# Screening results: net spin moments per atom for crystals of space group Imma

Using VASP 6.6.1 with r2SCAN, we computed the net spin moments per atom for a set of 8 crystals of space group Imma, listed in the table that follows. The crystal structures were relaxed beforehand with PBEsol. Mean atomic masses are included for reference. They come from the formulas, not from the calculations.

```
crystal    net moment per atom (μB)  mean atomic mass (u)
MnCoNiPt                      1.603                 91.91
FeRu2Sn3                      0.539                102.35
LiMnRhO4                      0.429                 32.68
LaCoO3                        0.400                 49.17
AlCoCu                        0.373                 49.82
LiVCuO4                       0.143                 26.49
MnFeNiO4                      0.143                 33.35
Li2CoNiO4                     0.125                 24.44
```

The mean atomic mass and the net spin moment per atom follow each other fairly well. A higher mean atomic mass usually means a larger net spin moment per atom. Not every crystal fits, though. AlCoCu has a mean atomic mass of 49.82 u against 32.68 u for LiMnRhO4, but its net spin moment per atom, at 0.373 μB, is smaller than the 0.429 μB of LiMnRhO4. Among these crystals, MnCoNiPt has the largest net spin moment per atom, at 1.603 μB, while Li2CoNiO4 has the smallest net spin moment per atom, at 0.125 μB. Averaged over the 5 crystals that contain oxygen, the net spin moment per atom is 0.248 μB. For the others it is 0.838 μB.